We used UPET 0.3.1 with PET-OMAD-S to calculate the density and Young's modulus of 13 crystals that contain vanadium. The table shows the values.

| crystal | density (g/cm³) | Young's modulus (GPa) |
|---|---|---|
| HfV4Si3 (I4/mcm) | 7.02 | 246 |
| Hf3VAlSi3 (Pm) | 8.90 | 208 |
| VPO4 (I4_1/a) | 4.66 | 189 |
| VWC (I-4m2) | 11.74 | 245 |
| TiV4Mo (F-43m) | 6.87 | 113 |
| NbVPC (R3m) | 6.33 | 244 |
| V2WN3 (P-62c) | 10.12 | 554 |
| Nb5VAs2 (P-4m2) | 8.65 | 206 |
| TaVN2 (Imm2) | 11.24 | 542 |
| V2RuW (Heusler) | 11.79 | 307 |
| HfVSi4 (Amm2) | 6.61 | 211 |
| HfVMoC2 (R3m) | 9.85 | 269 |
| Ta3VW2C6 (P-6) | 12.81 | 354 |

In general, a higher density goes with a higher Young's modulus, with some exceptions. Nb5VAs2 and NbVPC go against this tendency. The density of Nb5VAs2 is higher (8.65 g/cm³ against 6.33 g/cm³), yet its Young's modulus is lower (206 GPa against 244 GPa).